## Fermi velocity, density and volume per atom computed for crystals of space group Pmmm that contain ruthenium

For 7 crystals of space group Pmmm that contain ruthenium, the Fermi velocity, density and volume per atom given below were obtained from r2SCAN calculations performed with VASP.

```
crystal   mean Fermi velocity (×10⁵ m/s)  density (g/cm³)  volume per atom (Å³)
NiPtRu2                            3.108            14.19                 13.33
TiCoPtRu                           3.701            12.47                 13.41
CoIrRuW                            5.166            16.59                 13.41
NbCoIrRu                           4.168            13.41                 13.78
AlCuRuW                            5.507            11.17                 13.95
CoPdPtRu                           4.228            13.49                 14.21
NbAlCuRu                           5.570             8.15                 14.48
```

Among the crystals considered, NbAlCuRu has the largest volume per atom (14.48 Å³) and NiPtRu2 the smallest (13.33 Å³). In general, a larger volume per atom is accompanied by a higher Fermi velocity. One departure from the trend involves NbCoIrRu and CoIrRuW: NbCoIrRu has the larger volume per atom of the two (13.78 Å³ versus 13.41 Å³) but the lower Fermi velocity (4.168 ×10⁵ m/s versus 5.166 ×10⁵ m/s).